### Crystals of space group Cm: calculated net spin moments per atom

We consider 15 crystals of space group Cm. Their net spin moments per atom were calculated at the r2SCAN level with VASP and are listed in the table. The calculations start from structures that had been relaxed with PBE+U. The mean atomic mass in the table is not a result of the calculations but follows directly from the formula.

| crystal | mean atomic mass (u) | net moment per atom (μB) |
|---|---|---|
| Mn3BPO7 | 27 | 0.000 |
| Co2SnPO7 | 35 | 0.000 |
| K3Ti7CoO17 | 28 | 0.000 |
| KFeSn3O8 | 45 | 0.000 |
| Co2NiPO7 | 29 | 0.000 |
| MgCr4NiO8 | 30 | 0.001 |
| Mn3Cr8FeO16 | 32 | 0.036 |
| Ba4Mg3NiF16 | 41 | 0.083 |
| NaFe11O17 | 31 | 0.173 |
| Nb2CrO7 | 35 | 0.200 |
| Ta2CrO7 | 53 | 0.200 |
| NaV3AlO8 | 25 | 0.230 |
| Ti2MnCu2F14 | 29 | 0.263 |
| RbMn3As5O19 | 33 | 0.321 |
| V7FeO12 | 30 | 0.850 |

The 3 crystals that contain phosphorus have a mean net spin moment per atom of 0.000 μB, the others one of 0.196 μB. The mean atomic mass does not follow the net spin moment per atom in any evident way here. These results do not indicate whether the crystals can all be made. Some of them have so far existed only on paper.